Comparing density of states near the Fermi level, estimated Vickers hardness and elastic constant C33 across crystals that contain arsenic

Below are 8 crystals that contain arsenic. Their density of states near the Fermi level, estimated Vickers hardness and elastic constant C33 come from calculations with PBEsol, run in VASP.

| crystal | structure | DOS within 0.2 eV of the Fermi level (states/eV per atom) | estimated Vickers hardness (GPa) | C33 (GPa) |
|---|---|---|---|---|
| In2SbAs | R3m | 0.0 | 3 | 89.3 |
| Ga3InSb3As | P3m1 | 0.1 | 4 | 112.5 |
| Al2GaAsN2 | I-4m2 | 0.2 | 8 | 175.9 |
| In2BAsP2 | P3m1 | 0.1 | 4 | 180.5 |
| InBAs2 | R3m | 0.1 | 5 | 185.8 |
| InBAsP | R3m | 0.3 | 7 | 212.6 |
| GaBAsP | R3m | 0.1 | 11 | 248.3 |
| AlB4As2P3 | R3m | 0.1 | 14 | 318.5 |

Of all the crystals here, AlB4As2P3 has the highest estimated Vickers hardness, with 14 GPa. The lowest estimated Vickers hardness is found for In2SbAs, with 3 GPa. For most crystals here, the estimated Vickers hardness and the elastic constant C33 change in the same direction. A higher estimated Vickers hardness usually comes with a higher elastic constant C33. Not every pair fits. Compare Al2GaAsN2 (estimated Vickers hardness 8 GPa, elastic constant C33 175.9 GPa) with InBAs2 (estimated Vickers hardness 5 GPa, elastic constant C33 185.8 GPa). The estimated Vickers hardness is higher for Al2GaAsN2, and yet the elastic constant C33 is lower. Of the crystals in the table, 5 contain indium. These have a mean estimated Vickers hardness of 5 GPa. The other crystals have a mean of 11 GPa.